### Survey of density of states near the Fermi level and maximum atomic spin moment across crystals that contain nickel

For each of 18 crystals that contain nickel, the density of states near the Fermi level and maximum atomic spin moment given in the table were obtained from LDA calculations carried out with SIESTA. The geometries were taken from an earlier relaxation with r2SCAN.

```
crystal       structure  DOS within 0.2 eV of the Fermi level (states/eV per atom)  max. spin moment of an atom (μB)
Co6NiPt            Pmm2                                                       0.99                              1.67
CoNiPd4Sn2         Pmmm                                                       0.86                              1.12
Fe5Co2Ni2Pt        P4mm                                                       1.03                              2.80
Ti3Al2Ni2Cu3       Amm2                                                       1.04                              0.00
Ni7Sb             Fm-3m                                                       1.44                              0.48
Ni4Pd              C2/m                                                       1.75                              0.67
Al2Co3Ni2Cu3         Pm                                                       1.23                              1.61
FeNi6Pd          P4/mmm                                                       1.20                              2.80
BaNi3O4            Cmmm                                                       0.83                              0.66
Co6NiRu            Pmm2                                                       1.21                              1.59
Al2Ni2Cu3Pt3         Pm                                                       0.79                              0.35
FeCo3Ni             R3m                                                       1.24                              2.40
Co6NiPd            Pmm2                                                       1.02                              1.66
FeNiPt2          P4/mmm                                                       0.96                              3.08
CoNi3          P6_3/mmc                                                       1.57                              1.66
CoNi2Ir3Si3        P3m1                                                       0.90                              0.42
CoNi6Pd          P4/mmm                                                       1.42                              1.73
Co6NiIr           P-6m2                                                       1.08                              1.52
```

No clear relation between maximum atomic spin moment and density of states near the Fermi level is apparent in this table. Of the crystals in the table, 4 contain iron. Their maximum atomic spin moment averages 2.77 μB, against 1.08 μB for the others. FeNiPt2 shows the largest maximum atomic spin moment in the set, 3.08 μB, while the smallest maximum atomic spin moment, 0.00 μB, is found for Ti3Al2Ni2Cu3.